Listed below are 6 point defects in crystals that contain aluminium, each with its gap between filled and empty levels and maximum shift of a host atom, all calculated with PBE as implemented in VASP.

```
crystal,crystal structure,defect,gap between filled and empty levels (eV),max. shift of a host atom (Å)
Al2GaBN4,Fmm2,"B-on-Ga antisite, cell of 32 atoms",2.282,0.455
Al3GaSb2P2,P-4m2,"Al-on-Ga antisite, cell of 32 atoms",0.857,0.009
Al2Ga3In3N8,P3m1,"In-on-Ga antisite (site 2 of 3), cell of 48 atoms",0.470,0.167
Al4InAs2P3,Cm,"H interstitial, cell of 31 atoms",0.000,1.059
ScAlIn4N6,Cm,"Cu interstitial, cell of 37 atoms",0.000,0.683
AlB4Sb5,Imm2,"Sb vacancy (next to 3 B), cell of 29 atoms",0.000,2.812
```

The mean gap between filled and empty levels is 1.203 eV among the 3 crystals that contain gallium and 0.000 eV among those that do not. Crystals with a larger maximum shift of a host atom tend, on the whole, to have a smaller gap between filled and empty levels. One departure concerns the B-on-Ga antisite in Al2GaBN4 and the Al-on-Ga antisite in Al3GaSb2P2. With a maximum shift of a host atom of 0.455 Å, the B-on-Ga antisite in Al2GaBN4 exceeds the Al-on-Ga antisite in Al3GaSb2P2 (0.009 Å), while its gap between filled and empty levels, at 2.282 eV, is larger than that of the Al-on-Ga antisite in Al3GaSb2P2, at 0.857 eV.